### Calculated density and formation energy for crystals of three elements

The table below lists the density and formation energy of 8 crystals of three elements, all calculated with PBE in GPAW.

| crystal | structure | density (g/cm³) | formation energy (eV/atom) |
|---|---|---|---|
| Pd2SiGe | P2_1/c | 8.22 | −0.4899 |
| CdGeB4 | Pmmm | 5.85 | 0.5341 |
| Pt3As2Se2 | I2_13 | 10.76 | −0.1476 |
| Co2NiS4 | C2/m | 5.09 | −0.3789 |
| W2Si3Ge | Imma | 10.27 | −0.2145 |
| SiGe2Sn | Pm | 4.73 | 0.0643 |
| LuPdGe | P6_3mc | 10.18 | −0.8708 |
| Zn3TeO2 | Imm2 | 5.94 | −0.9052 |

In this table the formation energy and the density show no clear relation to each other. The formation energy is highest for CdGeB4, at 0.5341 eV/atom, and lowest for Zn3TeO2, at −0.9052 eV/atom.

With PBE, volumes are usually a little larger than measured, so the densities are a little too low.